# Calculated lattice parameter a, product of resistivity and mean free path and lattice parameter b of crystals of space group Amm2 that contain silicon

The following table gathers 9 crystals of space group Amm2 that contain silicon. For each of them, the lattice parameter a, product of resistivity and mean free path and lattice parameter b were obtained by calculation with PBEsol in VASP.

```
crystal,a (Å),resistivity × mean free path (×10⁻¹⁶ Ω m²),b (Å)
TiTaSi4,3.57,13.807,3.528
ZrTiSi4,3.61,29.376,3.594
La2SiGe,4.00,16.691,4.529
La2ZnSi,4.11,29.679,4.361
La2InSi,4.22,19.077,4.597
V2Si3Ge,4.45,11.947,4.450
Mo2Si3Ge,4.55,53.360,4.554
W2Si3Ge,4.57,45.147,4.571
Ta2Si3Ge,4.65,13.059,4.646
```

The largest product of resistivity and mean free path in the table belongs to Mo2Si3Ge (53.360 ×10⁻¹⁶ Ω m²), the smallest to V2Si3Ge (11.947 ×10⁻¹⁶ Ω m²). The lattice parameter a and the product of resistivity and mean free path do not appear to be related in any clear way for these crystals.